Listed here are the elastic constant C44, transverse speed of sound, Poisson's ratio and basal-plane phonon-limited resistivity at 300 K of 13 crystals of space group P4/mmm, as obtained from r2SCAN calculations run in the unnamed plane-wave code.

| crystal | C44 (GPa) | transverse speed of sound (km/s) | Poisson's ratio | basal-plane phonon-limited resistivity at 300 K (μΩ cm) |
|---|---|---|---|---|
| ZnPt | 85.47 | 2.2 | 0.3375 | 4 |
| TaAl2Rh | 118.59 | 2.9 | 0.3108 | 14 |
| HfNbGe2 | 34.25 | 2.6 | 0.3027 | 67 |
| Al2CuRh | 116.59 | 3.4 | 0.2990 | 11 |
| TiAlW2 | 79.28 | 2.8 | 0.2968 | 33 |
| Al2CuIr | 124.87 | 3.0 | 0.2894 | 11 |
| CaCuO2 | 40.50 | 3.9 | 0.2706 | 4 |
| Al2CuRu | 113.59 | 3.8 | 0.2632 | 8 |
| Al2NiRu | 119.56 | 4.0 | 0.2535 | 9 |
| ZrHfN2 | 126.05 | 3.9 | 0.2527 | 15 |
| IrRu | 286.30 | 3.7 | 0.2254 | 7 |
| ScTiN2 | 194.50 | 6.3 | 0.1965 | 23 |
| HfNbC2 | 189.75 | 4.5 | 0.1961 | 28 |

There is a tendency for the Poisson's ratio to be lower when the transverse speed of sound is higher. One exception is CaCuO2. Its transverse speed of sound is higher than that of IrRu (3.9 km/s against 3.7 km/s), and still its Poisson's ratio, at 0.2706, is higher than that of IrRu, at 0.2254.